**Computed volume per atom, lattice parameter c and density across crystals of the NiAs type that contain phosphorus**

For this screening we calculated the volume per atom, lattice parameter c and density of 6 crystals of the NiAs type that contain phosphorus using PBEsol as implemented in ABINIT, and the results are collected in the table.

```
crystal	volume per atom (Å³)	c (Å)	density (g/cm³)
WP	14.233	6.4375	12.53
MoP	14.146	6.3989	7.45
VP	12.871	6.2503	5.28
GaP	16.683	6.0611	5.01
AlP	15.927	5.7641	3.02
BP	10.137	5.0775	3.42
```

There is a general tendency for a larger lattice parameter c to come with a higher density, with some exceptions. An exception to this trend shows up with BP and AlP. Although BP has the higher density of the two (3.42 g/cm³ against 3.02 g/cm³), its lattice parameter c is smaller, at 5.0775 Å against 5.7641 Å. The density spans from 3.02 g/cm³ for AlP up to 12.53 g/cm³ for WP.